Listed are 12 point defects in crystals that contain sulfur with their change in volume per atom and distance to the site's neighbours, as calculated with PBE+D3(BJ) in VASP 6.6.1.

| crystal | crystal structure | defect | change in volume (%) | mean distance to neighbours (Å) |
|---|---|---|---|---|
| WMo3Se2S6 | Cm | Bi-doped, cell of 24 atoms | 5.1 | 2.69 |
| NbW2MoS8 | P-6m2 | 12.5% Sb | 3.0 | 2.99 |
| NbSeS | P-6m2 | I-doped, cell of 24 atoms | 2.2 | 2.82 |
| Ga3InSeS3 | P3m1 | Bi-doped, cell of 32 atoms | 2.0 | 2.75 |
| NbW3S8 | Imm2 | 12.5% Cl | 0.8 | 2.48 |
| NbWS4 | P-6m2 | Al-doped, cell of 24 atoms | 0.2 | 2.43 |
| ZrSnSe2S2 | P3m1 | Nb-doped, cell of 24 atoms | -0.3 | 2.56 |
| Sn2SeS3 | P3m1 | 16.7% P | -0.5 | 2.62 |
| HfTi4Se7S3 | P3m1 | 16.7% P | -0.6 | 2.46 |
| WSeS | P-6m2 | 25% V | -1.0 | 2.41 |
| TaPtSeS3 | P3m1 | N-doped, cell of 24 atoms | -2.5 | 2.11 |
| SnS2 | CdI2 type | 16.7% Ga, +1.6% biaxial strain in the (0001) plane | -5.7 | 2.51 |

Where the distance to the site's neighbours is larger, the change in volume per atom is mostly larger as well. An exception: the distance to the site's neighbours of Sn2SeS3 with 16.7% P is larger than that of NbW3S8 with 12.5% Cl (2.62 Å against 2.48 Å), whereas its change in volume per atom is smaller (-0.5 % against 0.8 %). NbW2MoS8 with 12.5% Sb has the largest distance to the site's neighbours in the table, 2.99 Å. The smallest distance to the site's neighbours, 2.11 Å, belongs to N-doped TaPtSeS3.